**Calculated density and static permittivity of crystals that contain caesium**

For 10 crystals that contain caesium, the table lists density and static permittivity as calculated at the PBEsol level in Quantum ESPRESSO 7.5.

| crystal | structure | density (g/cm³) | static relative permittivity |
|---|---|---|---|
| CsI | rock salt | 3.9 | 6 |
| CsKCl2 | R-3m | 2.9 | 6 |
| CsKB6H6 | F-43m | 2.1 | 6 |
| CsKTe | half-Heusler | 3.3 | 7 |
| CsBrF6 | R-3 | 3.7 | 7 |
| CsSbP2O8 | P-3 | 3.9 | 7 |
| Cs2TiAg2S4 | P4_2/mcm | 4.6 | 9 |
| Cs2AgSbCl6 | Fm-3m | 4.0 | 13 |
| Cs2HgTe | Heusler | 5.8 | 15 |
| Cs2AgSbBr6 | Fm-3m | 4.8 | 15 |

As a rule, a higher static permittivity goes with a higher density in this table, with some exceptions. The tendency does not hold for CsKTe and CsI. Although CsKTe has the higher static permittivity, 7 compared with 6, its density of 3.3 g/cm³ is lower than the 3.9 g/cm³ of CsI. Averaged over the 3 crystals that contain potassium, the density is 2.8 g/cm³. For the rest it is 4.4 g/cm³. At the top end of density is Cs2HgTe with 5.8 g/cm³. At the bottom end is CsKB6H6 with 2.1 g/cm³.

These results say nothing about whether each crystal can actually be made. Some of them exist only on paper.